We ran PBEsol calculations in VASP for 8 crystals of space group I-42m, and the table gives their band gap and volume per atom. The mean atomic mass is fixed by the chemical formula rather than computed.

```
crystal     mean atomic mass (u)  band gap (eV)  volume per atom (Å³)
GaInAg2S4                   66.1          0.331                22.311
CdAg2SnSe4                  95.3          0.000                27.243
Cd2GeSnAs4                  89.5          0.000                26.574
MgGa2Se4                    68.5          1.125                24.694
MgAg2SnSe4                  84.3          0.000                26.761
Li3VO4                      17.0          4.013                10.520
Cd4TeSeS2                   90.0          0.582                27.816
Be2AlCuS4                   29.6          2.215                16.082
```

There is a tendency for the mean atomic mass to be lower in crystals whose band gap is larger. The tendency does not hold for Cd4TeSeS2 and MgAg2SnSe4. The band gap of Cd4TeSeS2 is larger, at 0.582 eV against 0.000 eV, but its mean atomic mass is higher: 90.0 u against 84.3 u. Calculated with PBEsol, band gaps are typically smaller than measured.